Crystals of space group Ibam that contain oxygen: band gaps

We use GPAW with HSE06@PBE to calculate the band gaps of 8 crystals of space group Ibam that contain oxygen. The table shows the results. We first relax all structures with PBE and then carry out the calculations on them. We do not calculate the mean atomic mass. We take it from the formula of each crystal.

```
crystal	band gap (eV)	mean atomic mass (u)
MgSiO3	6.0	20.08
ZnSiO3	5.3	28.29
Sr2I2O	4.4	89.01
Ba2I2O	4.3	108.89
KAuO5	3.0	45.15
Na2ZnO2	3.0	28.67
Na3LiO2	2.1	17.98
LiAg3O2	1.7	60.42
```

Of all the crystals here, MgSiO3 shows the largest band gap, at 6.0 eV, while LiAg3O2 shows the smallest band gap, at 1.7 eV. For this set of crystals, knowing the band gap tells us little about the mean atomic mass.